# Table of basal-plane lattice thermal conductivity at 300 K and elastic constant C33: crystals that contain calcium

Logged here are 11 crystals that contain calcium with their basal-plane lattice thermal conductivity at 300 K and elastic constant C33, computed at the PBEsol level using VASP.

```
crystal     structure  basal-plane lattice thermal conductivity at 300 K (W/(m K))  C33 (GPa)
BaCa2Sb2        P-3m1                                                          2.5       39.4
BaCaLi2Bi2      P-3m1                                                          2.5       57.0
Ca2PI            R-3m                                                          2.9       57.1
CaMg2Bi2        P-3m1                                                          3.7       62.3
BaCaLi2Sb2      P-3m1                                                          2.3       62.3
CaMg2P2         P-3m1                                                          7.6       99.1
CaMgC2O6          R-3                                                          7.3      110.8
CaZn2P2         P-3m1                                                          7.8      128.1
CaSnB2O6          R-3                                                         12.0      138.2
CaF2           rutile                                                          6.6      140.4
CaMg2N2         P-3m1                                                         14.3      175.1
```

- Elastic constant C33 runs from 39.4 GPa for BaCa2Sb2 up to 175.1 GPa for CaMg2N2.
- Taken across the table, the crystals with the higher basal-plane lattice thermal conductivity at 300 K mostly show the higher elastic constant C33 too.
- It does not hold for CaMg2P2 against CaF2: basal-plane lattice thermal conductivity at 300 K 7.6 W/(m K) against 6.6 W/(m K), but elastic constant C33 99.1 GPa against 140.4 GPa, so the elastic constant C33 of CaMg2P2 is lower.